Crystals that contain nitrogen and their net spin moment per atom, density and volume per atom

Calculations with r2SCAN+rVV10, carried out in VASP, yielded the net spin moment per atom, density and volume per atom of the 8 crystals that contain nitrogen shown in the table.

```
crystal           net moment per atom (μB)  density (g/cm³)  volume per atom (Å³)
Fe4N (Pm-3m)                         2.175             7.24                10.883
Fe8CN (Fm-3m)                        2.175             7.15                10.978
HoN (rock salt)                      2.000            10.47                14.192
CrN (rock salt)                      1.465             5.99                 9.148
ZrCrCN (R3m)                         0.683             6.46                10.869
ZrCrN2 (P-6m2)                       0.556             6.66                10.667
CoC2S2N2 (C2/m)                      0.143             2.79                14.897
NiH12N6O4 (C2/m)                     0.087             2.02                 7.825
```

A higher density is in general accompanied by a larger net spin moment per atom. The tendency is not followed by ZrCrN2 and CrN. Although the density of ZrCrN2 is higher (6.66 g/cm³ against 5.99 g/cm³), its net spin moment per atom is smaller than that of CrN (0.556 μB against 1.465 μB).